Calculated defect formation energy and gap between filled and empty levels: point defects in crystals that contain silicon

The following 9 point defects in crystals that contain silicon are listed with their defect formation energy and gap between filled and empty levels, as calculated in GPAW 26.7.0 with PBEsol.

```
crystal     crystal structure                                                defect  defect formation energy (eV)  gap between filled and empty levels (eV)
SiGe3                    C2/m  Ge vacancy (next to 2 Ge and 2 Si), cell of 31 atoms                          2.97                                      0.00
MgSiAs2                 I-42d                   Si-on-Mg antisite, cell of 32 atoms                          2.46                                      0.00
Si8Ge3Sn                 P3m1            Si vacancy (site 5 of 8), cell of 35 atoms                          2.51                                      0.00
Mg2SiSnN4                 I-4     Si-on-Mg antisite (site 1 of 2), cell of 32 atoms                          3.88                                      0.00
Si12Ge3Sn                  Cm    Ge-on-Si antisite (site 5 of 12), cell of 32 atoms                          0.00                                      0.15
SiGe                     Imm2     Ge-on-Si antisite (site 5 of 5), cell of 30 atoms                          0.03                                      0.27
Si3Ge2SnN8                 C2                   Si-on-Ge antisite, cell of 28 atoms                         −2.25                                      2.38
Si3Ge3N8                   Cc     Ge-on-Si antisite (site 1 of 3), cell of 28 atoms                          2.34                                      3.33
Si5GeN8                   I-4     Ge-on-Si antisite (site 1 of 2), cell of 28 atoms                          2.45                                      3.58
```

The table shows a tendency toward a lower defect formation energy in crystals with a larger gap between filled and empty levels. One exception: the Ge-on-Si antisite in Si5GeN8, with gap between filled and empty levels 3.58 eV, has a defect formation energy of 2.45 eV, while the Ge-on-Si antisite in Si12Ge3Sn, with gap between filled and empty levels 0.15 eV, has 0.00 eV. So the Ge-on-Si antisite in Si5GeN8 has the larger gap between filled and empty levels but its defect formation energy is higher. Of the crystals listed, 4 contain nitrogen. Their mean gap between filled and empty levels is 2.32 eV, against 0.08 eV for the others. Neutral defects only. The reference for exchanged atoms is the pure elements.